### Summary of calculated band gap, surface energy and mean nearest-neighbour distance in films that contain oxygen

For 6 films that contain oxygen, the table gives the band gap, surface energy and mean nearest-neighbour distance. These are calculated values, obtained with optB88-vdW in SIESTA.

```
crystal       crystal structure    film  band gap (eV)  surface energy (J/m²)  mean nearest-neighbour distance (Å)
Rh2O3(0001)                R-3c   9.2 Å          0.444                  1.623                                1.997
ZrO2(001)              I4_1/amd   5.3 Å          3.403                  1.353                                2.089
ZnO(10-10)             wurtzite   8.5 Å          1.276                  1.310                                1.926
Cd2SnO4(010)               Pbam  15.2 Å          0.488                  1.191                                2.160
Ca2CuO3(001)               Immm  12.0 Å          0.000                  1.086                                2.084
CdSnO3(100)                C2/m  17.4 Å          0.585                  0.846                                2.107
```

The surface energy and the band gap do not show any clear connection across these crystals. The band gap spans from 0.000 eV for Ca2CuO3(001) to 3.403 eV for ZrO2(001).